**Calculated effective hole mass, minimum direct gap and volume per atom for crystals that contain oxygen**

This entry gives effective hole mass, minimum direct gap and volume per atom for 7 crystals that contain oxygen. The values come from LDA calculations in VASP.

```
crystal                hole mass (mₑ)  minimum direct gap (eV)  volume per atom (Å³)
Sr2TaBiO6 (I4/m)                  0.4                      2.5                14.290
Hf4TiSi2SnO16 (P-4m2)             7.6                      3.8                11.349
AlInCdO4 (R3m)                    2.4                      1.2                11.949
TiZnMoO6 (Cm)                     2.1                      2.1                11.240
CeSO (half-Heusler)               1.2                      1.3                17.756
BaCaZr2O6 (Fm-3m)                 1.2                      3.2                13.964
Ca2ScTaO6 (P4/mmm)                0.7                      1.9                12.498
```

The largest volume per atom is that of CeSO, at 17.756 Å³. The smallest volume per atom is that of TiZnMoO6, at 11.240 Å³. A larger effective hole mass mostly goes with a smaller volume per atom in this table. An example that breaks the trend is CeSO, whose effective hole mass of 1.2 mₑ is larger than the 0.7 mₑ of Ca2ScTaO6, but whose volume per atom of 17.756 Å³ is larger than the 12.498 Å³ of Ca2ScTaO6.